Crystals that contain holmium, calculated formation energy and net spin moment per atom outside the frozen 4f shells

The table holds formation energy and net spin moment per atom outside the frozen 4f shells for 11 crystals that contain holmium. The values come from PBE+U calculations run in VASP. No calculation lies behind the mean atomic mass. The formula fixes it.

| crystal | formation energy (eV/atom) | net moment per atom, without frozen 4f (μB) | mean atomic mass (u) |
|---|---|---|---|
| Ho2NiRuO6 (P2_1/c) | -2.694 | 0.000 | 59 |
| EuHo2O4 (Pnma) | -3.757 | 1.000 | 78 |
| EuHoGa6 (P6_3/mmc) | -0.402 | 0.874 | 92 |
| Gd3Ho2Ga3 (P6_3/mcm) | -0.463 | 3.011 | 126 |
| EuHoReB2 (Pnma) | 0.088 | 0.000 | 105 |
| RbHoFeF6 (Imma) | -3.515 | 0.000 | 47 |
| HoMnO3 (P6_3cm) | -3.078 | 0.800 | 54 |
| Gd3Ho2Sn3 (P6_3/mcm) | -0.706 | 2.816 | 145 |
| CaHoV2O6 (Pc) | -3.131 | 0.300 | 40 |
| EuHoFeGe2 (C2/m) | -0.548 | 0.000 | 104 |
| GdHoOs (Pnma) | -0.167 | 2.395 | 171 |

Formation energy ranges from -3.757 eV/atom for EuHo2O4 to 0.088 eV/atom for EuHoReB2. Formation energy and mean atomic mass tend to rise together in this table. EuHoGa6 goes against this: its formation energy is higher than that of Gd3Ho2Sn3 (-0.402 eV/atom against -0.706 eV/atom), yet its mean atomic mass is lower (92 u against 145 u). For the 4 crystals that contain oxygen, the mean formation energy is -3.165 eV/atom, against -0.816 eV/atom for the others.